Summary of elastic constant C11, Poisson's ratio, volume per atom and maximum zone-centre phonon frequency without LO shift for crystals with the Heusler structure that contain germanium

For 6 crystals with the Heusler structure that contain germanium we calculated the elastic constant C11, Poisson's ratio, volume per atom and maximum zone-centre phonon frequency without LO shift with PBEsol, running Quantum ESPRESSO 7.5, and the results are summarised below.

| crystal | C11 (GPa) | Poisson's ratio | volume per atom (Å³) | max. phonon at Γ, no LO shift (cm⁻¹) |
|---|---|---|---|---|
| LiAg2Ge | 93 | 0.3488 | 15.6 | 327.1 |
| PtWGe2 | 355 | 0.3312 | 14.9 | 194.4 |
| IrWGe2 | 388 | 0.3640 | 14.4 | 211.2 |
| RuWGe2 | 335 | 0.4020 | 14.2 | 211.7 |
| LiCu2Ge | 130 | 0.3117 | 12.2 | 412.5 |
| LiNi2Ge | 165 | 0.3592 | 11.0 | 476.3 |

In most cases a crystal with a higher maximum zone-centre phonon frequency without LO shift has a smaller volume per atom. Not every pair fits. LiAg2Ge has a maximum zone-centre phonon frequency without LO shift of 327.1 cm⁻¹ and IrWGe2 one of 211.2 cm⁻¹, yet the volume per atom of LiAg2Ge (15.6 Å³) is larger than that of IrWGe2 (14.4 Å³). The mean volume per atom is 14.5 Å³ for the 3 crystals that contain tungsten and 12.9 Å³ for the others. At the top end, LiAg2Ge reaches a volume per atom of 15.6 Å³, and at the bottom end LiNi2Ge has 11.0 Å³.